Table of energy of the first bright exciton and exciton binding energy for crystals of three elements

The following energy of the first bright exciton and exciton binding energy of 10 crystals of three elements were calculated with VASP 6.6.1 at the G0W0+BSE level. All crystal structures are those relaxed with r2SCAN before the present runs. The formula alone fixes the mean atomic mass, so this column is not a computed result.

| crystal | structure | first bright exciton (eV) | mean atomic mass (u) | binding energy of the lowest direct exciton (eV) |
|---|---|---|---|---|
| BaWS4 | I4_1/a | 2.6 | 74.9 | 0.669 |
| HfSnS4 | I-4 | 3.0 | 70.9 | 0.419 |
| BaWO4 | I4_1/a | 5.2 | 64.2 | 2.322 |
| CdSbO3 | R3 | 2.5 | 56.4 | 0.453 |
| SrWO4 | I4_1/a | 5.7 | 55.9 | 1.806 |
| TiZnO3 | R-3 | 4.9 | 32.2 | 0.536 |
| TiGeO4 | F-43m | 5.3 | 30.7 | 2.152 |
| CaTiO3 | R3c | 4.6 | 27.2 | 0.692 |
| Ca2MgO3 | P-3m1 | 6.3 | 25.4 | 0.869 |
| ScAl3N4 | P3m1 | 4.0 | 22.7 | 0.449 |

The energy of the first bright exciton tends to follow the exciton binding energy: a larger exciton binding energy usually comes with a higher energy of the first bright exciton. BaWO4 and Ca2MgO3 go against this tendency: BaWO4 has the larger exciton binding energy (2.322 eV against 0.869 eV), yet its energy of the first bright exciton is lower (5.2 eV against 6.3 eV). The exciton binding energy ranges from 0.419 eV for HfSnS4 to 2.322 eV for BaWO4. The 3 crystals that contain tungsten have a mean exciton binding energy of 1.599 eV, the others one of 0.796 eV.